**Computed basal-plane lattice thermal conductivity at 300 K, density and mean nearest-neighbour distance of crystals that contain arsenic**

Here are 9 crystals that contain arsenic with their basal-plane lattice thermal conductivity at 300 K, density and mean nearest-neighbour distance. None of these numbers were measured. They come from PET-OMAD-S calculations run in UPET. One column needs no calculation. The mean atomic mass comes straight from the formula.

| crystal | mean atomic mass (u) | basal-plane lattice thermal conductivity at 300 K (W/(m K)) | density (g/cm³) | mean nearest-neighbour distance (Å) |
|---|---|---|---|---|
| SrZn2As2 (P-3m1) | 73.64 | 5.0 | 5.60 | 2.64 |
| CdGeAs2 (I-42d) | 83.72 | 6.3 | 5.56 | 2.49 |
| Ga5Sb4As (R3m) | 91.06 | 17.2 | 5.53 | 2.58 |
| ZnGeAs2 (I-42d) | 71.96 | 16.4 | 5.33 | 2.44 |
| In2AsP (I-42d) | 83.88 | 31.6 | 5.20 | 2.57 |
| BeGeAs2 (I-42d) | 57.87 | 36.1 | 4.90 | 2.29 |
| CaAs2O6 (P-31m) | 31.77 | 16.9 | 4.49 | 1.92 |
| Al3In2As2P3 (R3m) | 55.34 | 21.6 | 3.94 | 2.41 |
| Al3InAs2P2 (P-4m2) | 50.94 | 17.9 | 3.71 | 2.43 |

BeGeAs2 has the highest basal-plane lattice thermal conductivity at 300 K in the table, at 36.1 W/(m K). SrZn2As2 has the lowest, at 5.0 W/(m K). The basal-plane lattice thermal conductivity at 300 K and the density tend to move in opposite directions. Where the basal-plane lattice thermal conductivity at 300 K is higher, the density is usually lower. The tendency does not hold for BeGeAs2 and Al3InAs2P2. With 36.1 W/(m K) against 17.9 W/(m K), BeGeAs2 has the higher basal-plane lattice thermal conductivity at 300 K, but with 4.90 g/cm³ against 3.71 g/cm³, its density is higher.